Band gaps across a set of crystals that contain gallium

The entries of the following table give the band gaps of 15 crystals that contain gallium, as computed with HSE06@PBE in GPAW. The geometries were taken from an earlier relaxation with PBEsol. The mean atomic mass given in the table is not a calculated result but follows directly from the chemical formula.

```
crystal             mean atomic mass (u)  band gap (eV)
NaGaSiGeO6 (C2)                       29            5.4
Al2GaN3 (I-4m2)                       28            4.6
GaAlN2 (Cm)                           31            4.2
Al2GaBiO6 (Pm)                        43            3.4
Ga2CdSe4 (I-4)                        81            2.3
Al2Ga3InN6 (P3m1)                     38            2.2
Ba2Ga2HgO6 (R-3m)                     65            2.1
Al3Ga4As7 (C2)                        63            1.8
Ga6P5N (P31m)                         49            1.5
Ga2AsCl (Pmn2_1)                      62            1.5
MgAlGa3CdSe8 (R3m)                    72            1.4
Al2GaIn2Sb5 (C2)                      96            1.2
Al5GaSb5As (Pm)                       74            1.0
Al2Ga3Sb3P2 (Imm2)                    69            1.0
AlGa7Sb8 (P3m1)                       93            0.7
```

The band gap ranges from 0.7 eV for AlGa7Sb8 to 5.4 eV for NaGaSiGeO6. Sorting the crystals by band gap reveals a general tendency for the mean atomic mass to be lower where the band gap is larger. The trend does not hold for every pair. For Ga2CdSe4 the band gap is 2.3 eV, larger than the 1.5 eV of Ga6P5N, but the mean atomic mass of Ga2CdSe4 is 81 u, which is higher than the 49 u found for Ga6P5N.